**Films with (100) faces that contain oxygen compared by mean nearest-neighbour distance and surface energy**

We take 8 films with (100) faces that contain oxygen and compare their mean nearest-neighbour distance and surface energy, calculated with MACE-MPA-0 using MACE.

| crystal | crystal structure | film | mean nearest-neighbour distance (Å) | surface energy (J/m²) |
|---|---|---|---|---|
| TiO2(100) | Pbcn | 11.3 Å | 1.85 | 1.0 |
| Al3Cu2AgO6(100) | C2/m | 12.9 Å | 1.87 | 2.3 |
| Na2La2Sb2O(100) | Imm2 | 4.7 Å | 2.66 | 0.5 |
| Li2NiAuO4(100) | I-4m2 | 10.8 Å | 2.06 | 0.4 |
| Sr2HfTiO6(100) | I4/m | 8.4 Å | 2.06 | 1.1 |
| CaRuO3(100) | Pnma | 8.3 Å | 2.03 | 1.2 |
| ScAlO3(100) | C2/m | 12.3 Å | 1.84 | 0.5 |
| TiTaO4(100) | I-4m2 | 3.9 Å | 1.91 | 0.7 |

Looking at mean nearest-neighbour distance, the range runs from 1.84 Å for ScAlO3(100) up to 2.66 Å for Na2La2Sb2O(100). Knowing the surface energy here tells you little about the mean nearest-neighbour distance.